Point defects in crystals that contain yttrium: change in volume per atom and maximum atomic spin moment

Listed below are the change in volume per atom and maximum atomic spin moment of 12 point defects in crystals that contain yttrium. All values were calculated with PBEsol using VASP 6.6.1.

```
crystal,crystal structure,defect,change in volume (%),max. spin moment of an atom (μB)
Y3TiO6,P-62m,16.7% P,10.7,0.0
Y3AlO6,R3,"Zn-doped, cell of 40 atoms",1.6,0.1
Y2Ge2O7,C2/m,"Ca-doped, cell of 33 atoms",1.0,0.2
La3YO6,Cm,16.7% N,1.0,0.4
YAl5N6,P3m1,"Ge-doped, cell of 36 atoms",0.8,0.1
YNi5,P6/mmm,6.67% Fe,0.8,2.6
YTaO4,P2/c,6.25% N,0.6,0.5
LaYO3,P-3m1,5.56% N,0.6,0.4
YCo5,P6/mmm,10% Ni,-0.1,1.4
Y2Si2O7,P2_1/c,12.5% Zr,-0.8,0.6
YAlO3,R32,"Hf-doped, cell of 40 atoms",-1.0,0.4
TbYFe4,F-43m,"Zr-doped, cell of 24 atoms",-1.1,5.7
```

The maximum atomic spin moment ranges from 0.0 μB for Y3TiO6 with 16.7% P to 5.7 μB for Zr-doped TbYFe4. Where the change in volume per atom is larger, the maximum atomic spin moment is usually smaller. This does not hold for YNi5 with 6.67% Fe and Hf-doped YAlO3. The change in volume per atom of YNi5 with 6.67% Fe is larger, 0.8 % against −1.0 %, while its maximum atomic spin moment is larger, 2.6 μB against 0.4 μB. Crystals that contain oxygen, 8 in number, have a mean maximum atomic spin moment of 0.3 μB. For the others the mean is 2.5 μB.